### Crystals that contain calcium and their band gap and effective electron mass

This table lists band gap and effective electron mass for 20 crystals that contain calcium, all calculated with GLLB-SC in GPAW 26.7.0. The geometries come from an earlier relaxation with PBE.

| crystal | structure | band gap (eV) | electron mass (mₑ) |
|---|---|---|---|
| CaPbTe2 | P4/mmm | 1.81 | 0.16 |
| CaPbS2 | P4/mmm | 1.43 | 0.19 |
| CaZnCdS3 | P3m1 | 2.88 | 0.22 |
| Ca3In2N4 | C2/c | 2.08 | 0.23 |
| CaSnO3 | cubic perovskite | 3.52 | 0.26 |
| CaMg2Sb2 | P-3m1 | 1.86 | 0.33 |
| BaCaSeO | P4/mmm | 3.87 | 0.44 |
| Ca2PI | R-3m | 3.40 | 0.49 |
| Ca2SbF | R-3m | 2.36 | 0.49 |
| CsCaF3 | cubic perovskite | 12.53 | 0.50 |
| Ca3Se2S | P3m1 | 4.13 | 0.58 |
| CaBe2CS | P3m1 | 2.44 | 0.58 |
| CaCN2 | R-3m | 6.63 | 0.61 |
| CaClF | P4/nmm | 9.82 | 0.64 |
| CaO | rock salt | 7.33 | 0.64 |
| KCaCO3F | P-6m2 | 8.75 | 0.65 |
| CaCdF4 | Pmmn | 7.68 | 0.69 |
| CaMgHN | I4_1md | 3.77 | 0.74 |
| CaTi2PbO6 | P4mm | 3.62 | 1.15 |
| Ca3PbF8 | Cmmm | 8.16 | 1.27 |

There's a general trend here: the larger the effective electron mass, the larger the band gap, more or less. CaTi2PbO6 and CsCaF3 don't follow the trend. The effective electron mass of CaTi2PbO6 is 1.15 mₑ, that of CsCaF3 0.50 mₑ, yet CaTi2PbO6 has the smaller band gap: 3.62 eV against 12.53 eV. There's a further exception with BaCaSeO and CaBe2CS. The effective electron mass of CaBe2CS (0.58 mₑ) is larger than that of BaCaSeO (0.44 mₑ), and yet the band gap of CaBe2CS, 2.44 eV, is smaller than that of BaCaSeO, 3.87 eV. Of all the crystals listed, CsCaF3 comes out with the largest band gap, 12.53 eV, while CaPbS2 has the smallest, 1.43 eV.

The calculations say nothing about whether each of these crystals can be made, and some of them exist only on paper.